For 10 crystals of space group P31m, UPET calculations at the PET-OMAD-S level give the minimum optical phonon frequency and volume per atom shown below.

| crystal | min. optical phonon at Γ (cm⁻¹) | volume per atom (Å³) |
|---|---|---|
| Hg3Pb3TeSe2S3 | 10.6 | 31.5 |
| Cd6Te2SeS3 | 30.0 | 28.3 |
| Zn2CdSn3Se3S3 | 25.9 | 27.9 |
| Zn6Te2SeS3 | 51.1 | 22.5 |
| Al5InP6 | 79.0 | 21.2 |
| In6PN5 | 73.1 | 16.9 |
| AlGa2In3N6 | 107.2 | 13.3 |
| Ga6PN5 | 122.2 | 12.6 |
| Al6PN5 | 198.7 | 11.7 |
| Al5InN6 | 165.9 | 11.2 |

The minimum optical phonon frequency is mostly lower where the volume per atom is larger. Cd6Te2SeS3 and Zn2CdSn3Se3S3 break the pattern. The volume per atom of Cd6Te2SeS3 is larger (28.3 Å³ against 27.9 Å³), but its minimum optical phonon frequency is higher (30.0 cm⁻¹ against 25.9 cm⁻¹). Minimum optical phonon frequency ranges from 10.6 cm⁻¹ for Hg3Pb3TeSe2S3 to 198.7 cm⁻¹ for Al6PN5.